Calculated Debye temperature, volume per atom, Poisson's ratio and minimum direct gap for crystals of four elements

Values of Debye temperature, volume per atom, Poisson's ratio and minimum direct gap for 11 crystals of four elements are given below. They were computed with the unnamed plane-wave code using PBEsol.

| crystal | elastic Debye temperature (K) | volume per atom (Å³) | Poisson's ratio | minimum direct gap (eV) |
|---|---|---|---|---|
| NaGa2AgTe4 (I-4) | 133.9 | 31.7 | 0.397 | 0.716 |
| TaNbAg2O6 (R3) | 328.9 | 12.0 | 0.391 | 1.825 |
| Zn4SiSnO8 (I-4) | 358.0 | 12.3 | 0.377 | 1.788 |
| MgCd5SeS5 (P31m) | 220.0 | 24.9 | 0.369 | 1.286 |
| ZnCd3HgSe5 (Cm) | 186.3 | 27.0 | 0.356 | 0.185 |
| Mg2Zn2CdTe5 (Imm2) | 189.2 | 31.3 | 0.334 | 1.365 |
| RbLaSeO (Pmm2) | 170.6 | 31.2 | 0.327 | 1.094 |
| ZnBe2Cd3Te6 (P1) | 209.2 | 28.6 | 0.306 | 1.355 |
| TiMnRhGe (F-43m) | 492.9 | 12.9 | 0.294 | 0.200 |
| ZrHfSi2S8 (I-4m2) | 405.7 | 20.6 | 0.294 | 1.745 |
| Ca2LiReO6 (Fm-3m) | 488.1 | 11.1 | 0.273 | 1.758 |

Of all entries, TiMnRhGe has the highest Debye temperature, at 492.9 K, and NaGa2AgTe4 the lowest, at 133.9 K. Debye temperature and volume per atom tend to move in opposite directions across the table.

TiMnRhGe departs from the tendency relative to TaNbAg2O6: Debye temperature 492.9 K against 328.9 K, volume per atom 12.9 Å³ against 12.0 Å³. Its volume per atom is thus larger although its Debye temperature is higher. Mean Debye temperature: 177.4 K for the 3 crystals that contain tellurium, 331.3 K for the rest.